Computed Fermi velocity and lattice parameter a of crystals of space group R3m

Recorded below are the Fermi velocity and lattice parameter a of 10 crystals of space group R3m. Every value was calculated with PBE+D3(BJ) using CP2K.

```
crystal  mean Fermi velocity (×10⁵ m/s)  a (Å)
Cu2HN                             2.058  3.595
MgSiAsP                           3.396  3.901
BiSe3                             6.169  3.949
CdGeP2                            3.512  4.029
GeSnPbC                           4.726  4.075
BiS3                              3.960  4.094
GeSnCS                            6.909  4.098
GeSnSeC                           6.799  4.172
BiTe3                             7.605  4.246
Hg2PF                             5.247  4.270
```

BiTe3 shows the highest Fermi velocity in the table (7.605 ×10⁵ m/s), Cu2HN the lowest (2.058 ×10⁵ m/s). Sorting the table by Fermi velocity shows the lattice parameter a increasing for the most part. The tendency fails for BiSe3 relative to BiS3: the Fermi velocity is higher for BiSe3 (6.169 ×10⁵ m/s, as against 3.960 ×10⁵ m/s), whereas the lattice parameter a is smaller (3.949 Å, as against 4.094 Å).

It should be borne in mind that these calculations say nothing about whether every crystal listed can be synthesised. Some are known only on paper.